Calculated mean nearest-neighbour distance, minimum direct gap, surface energy and electron affinity of films with (001) faces

The table lists 11 films with (001) faces with their mean nearest-neighbour distance, minimum direct gap, surface energy and electron affinity. All values were calculated with PBEsol in Quantum ESPRESSO.

| crystal | crystal structure | film | mean nearest-neighbour distance (Å) | minimum direct gap (eV) | surface energy (J/m²) | electron affinity (eV) |
|---|---|---|---|---|---|---|
| CaSe(001) | rock salt | 11.8 Å | 2.901 | 2.049 | 0.433 | 2.76 |
| KCl(001) | rock salt | 15.6 Å | 3.103 | 5.037 | 0.130 | 1.21 |
| Al2Ga2GeO8(001) | C2/m | 7.6 Å | 1.820 | 1.355 | 1.371 | 5.41 |
| ZnSiO3(001) | C2/m | 5.5 Å | 1.770 | 2.508 | 0.909 | 4.61 |
| RuTe2(001) | Pa-3 | 6.4 Å | 2.572 | 0.319 | 1.014 | 4.49 |
| PbF2(001) | P4_12_12 | 8.0 Å | 2.247 | 4.632 | 0.295 | 2.02 |
| Hg2P3Cl(001) | C2/c | 11.2 Å | 2.399 | 0.404 | 0.634 | 4.81 |
| PbSe(001) | rock salt | 9.3 Å | 2.958 | 0.682 | 0.294 | 3.77 |
| ZrO2(001) | P4_2/mnm | 6.5 Å | 1.950 | 4.064 | 1.507 | 2.52 |
| LaNbO4(001) | I4_1/a | 11.5 Å | 1.953 | 3.984 | 0.732 | 2.99 |
| KSbO2(001) | C2/c | 6.9 Å | 2.145 | 1.943 | 0.339 | 2.60 |

Of all crystals here, KCl(001) has the largest minimum direct gap. Its value is 5.037 eV. The smallest minimum direct gap belongs to RuTe2(001), with 0.319 eV. As a rule, the minimum direct gap is smaller where the electron affinity is larger. The rule does not always hold. Among the departures from this tendency is Al2Ga2GeO8(001). Its electron affinity of 5.41 eV exceeds the 4.49 eV of RuTe2(001), whereas its minimum direct gap (1.355 eV) is larger than the 0.319 eV found for RuTe2(001).